I calculated the minimum direct gaps of 13 crystals of space group R3m with TPSS, using VASP 6.6.1, and the table lists the results. The structures used here had been relaxed beforehand with r2SCAN, not with the method of the calculations themselves. The mean atomic mass in the table is not a result of the calculations. It follows directly from the formula.

| crystal | mean atomic mass (u) | minimum direct gap (eV) |
|---|---|---|
| ScBiO3 | 60.4 | 3.57 |
| ScGe3H3S6 | 35.2 | 1.40 |
| ScZn3InO6 | 41.1 | 1.16 |
| Ti2Si3C5 | 24.0 | 1.05 |
| Cd8Se5S3 | 86.9 | 0.80 |
| Al4GaSb5 | 78.6 | 0.77 |
| SrZrO2 | 52.7 | 0.71 |
| Al7Sb3P4 | 48.4 | 0.65 |
| SrHfO2 | 74.5 | 0.62 |
| Ge4SnTe2S3 | 76.1 | 0.61 |
| Y2CdP2Br2 | 73.1 | 0.60 |
| Cd2SnPb2Se5 | 115.3 | 0.41 |
| SnPbTeSe | 133.1 | 0.22 |

On the whole, the minimum direct gap is smaller where the mean atomic mass is higher. The minimum direct gap of Cd8Se5S3 is larger than that of Y2CdP2Br2 (0.80 eV against 0.60 eV), even though Cd8Se5S3 has the higher mean atomic mass (86.9 u against 73.1 u). Among the crystals that contain scandium, 3 in all, the minimum direct gap averages 2.04 eV. The remaining crystals average 0.64 eV.